The table below lists the band gap, ionisation energy and electron affinity of 7 films that contain oxygen, which I calculated with r2SCAN in the unnamed code. The geometries came from an earlier relaxation with LDA.

```json
[
  {"crystal": "Cd3NiO4(10-10)", "crystal structure": "–", "film": "12 Å, Ni at the surface", "band gap (eV)": 0.3, "ionisation energy (eV)": 5.56, "electron affinity (eV)": 5.3},
  {"crystal": "Ga2O3(001)", "crystal structure": "C2/m", "film": "5.6 Å", "band gap (eV)": 2.2, "ionisation energy (eV)": 7.07, "electron affinity (eV)": 4.9},
  {"crystal": "MgSiO3(11-20)", "crystal structure": "R-3", "film": "4.7 Å", "band gap (eV)": 4.6, "ionisation energy (eV)": 6.95, "electron affinity (eV)": 2.3},
  {"crystal": "MgCd3O4(10-10)", "crystal structure": "–", "film": "12 Å, Mg at the surface", "band gap (eV)": 0.9, "ionisation energy (eV)": 5.31, "electron affinity (eV)": 4.4},
  {"crystal": "CdO(10-10)", "crystal structure": "–", "film": "12 Å, Cd at the surface", "band gap (eV)": 0.4, "ionisation energy (eV)": 5.67, "electron affinity (eV)": 5.2},
  {"crystal": "TiVO4(010)", "crystal structure": "Cmmm", "film": "6.4 Å", "band gap (eV)": 0.4, "ionisation energy (eV)": 5.37, "electron affinity (eV)": 5.0},
  {"crystal": "MnO2(100)", "crystal structure": "–", "film": "9 Å, O at the surface", "band gap (eV)": 0.4, "ionisation energy (eV)": 7.20, "electron affinity (eV)": 6.8}
]
```

The electron affinity and the band gap tended to move in opposite directions: where the electron affinity was larger, the band gap was mostly smaller. Ga2O3(001) and MgCd3O4(10-10) did not fit this. The electron affinity of Ga2O3(001) was larger (4.9 eV against 4.4 eV), but its band gap was larger, 2.2 eV against 0.9 eV. In terms of electron affinity, MnO2(100) was at the top with 6.8 eV and MgSiO3(11-20) at the bottom with 2.3 eV.